### Formation energy and minimum optical phonon frequency of crystals that contain tin from calculation

For 18 crystals that contain tin I calculated the formation energy and minimum optical phonon frequency with PET-OMAD-S, running the calculations in UPET. The results are in the table that follows. The mean atomic mass is not a result of the calculations. It follows from the formula.

```
crystal               mean atomic mass (u)  formation energy (eV/atom)  min. optical phonon at Γ (cm⁻¹)
Ti2GeSnS6 (P4/mmm)                    47.9                       -0.58                           -189.7
Mg2GeSnSe6 (R3)                       71.4                       -0.57                             61.7
Pt10Si2SnPb (Pmmm)                   166.6                       -0.47                             55.3
PtSn3S8 (R-3m)                        67.3                       -0.44                             54.0
Sn4Se3S (P4/mmm)                      93.0                       -0.44                            -51.6
SnPbTeSe (P4/mmm)                    133.1                       -0.39                            -78.4
Y3Sn6N11 (P4bm)                       56.7                       -0.22                           -233.0
Ag5AuSn2 (Pmm2)                      121.7                       -0.06                             33.6
AgSn (NiAs type)                     113.3                        0.01                             77.8
Ag3Hg3Sn2 (Pmm2)                     145.3                        0.03                             22.0
CuSn2Pb2 (Ccc2)                      143.1                        0.05                             25.6
GeSn (Pmma)                           95.7                        0.05                             46.9
Al7Sn (P4/mmm)                        38.4                        0.07                             77.6
GeSn (R-3m)                           95.7                        0.10                             37.6
GeSn2N4 (Pm)                          52.3                        0.11                           -143.2
SiSn2Pb5 (R3m)                       162.7                        0.26                             15.3
ZnSnSeC (I2_12_12_1)                  68.8                        0.27                             92.7
GeSnC4 (P3m1)                         39.9                        1.12                            -43.3
```

If I sort the crystals by mean atomic mass, the minimum optical phonon frequencies show no clear pattern along the list. The highest minimum optical phonon frequency in the table belongs to ZnSnSeC, at 92.7 cm⁻¹, and the lowest to Y3Sn6N11, at -233.0 cm⁻¹.

Where you see a negative phonon frequency in the table, read it as an imaginary frequency. It shows that the structure is not stable in this form.